Below are calculated bulk modulus, elastic constant C44, elastic constant C33 and elastic constant C13 for 14 crystals of space group R-3m. The values come from SevenNet-0 calculations run in SevenNet.

```
crystal     bulk modulus (GPa)  C44 (GPa)  C33 (GPa)  C13 (GPa)
Zr5Hf2N7                266.39     123.18     363.31        216
Co2RhIr                 248.60      52.56     369.79        168
Al4AgPtRu2              170.94      30.89     229.36        141
HfAlC2                  218.24      89.83     339.03        124
YSc4N5                  189.82     100.69     335.95        119
Co3NiPd4                164.72      52.81     337.25        107
Al4Ni3Ag                132.50      59.12     308.83        103
Au4Ru                   125.33      11.12     133.61         90
In4C3                   133.75      42.37     241.77         82
Sr2Ir3O8                109.94      22.29     119.22         75
YScTe2                   58.33      40.10      63.81         52
Mg6ZnSe7                 67.90      25.25     116.72         44
Mg6ZnS7                  72.59      29.38     132.36         42
Na2Sn2O3                 27.83       6.80      49.45          5
```

A higher bulk modulus mostly goes with a higher elastic constant C13. Mg6ZnS7 and YScTe2 do not follow this: Mg6ZnS7 has the higher bulk modulus (72.59 GPa against 58.33 GPa), but its elastic constant C13 is lower (42 GPa against 52 GPa). The bulk modulus ranges from 27.83 GPa for Na2Sn2O3 to 266.39 GPa for Zr5Hf2N7.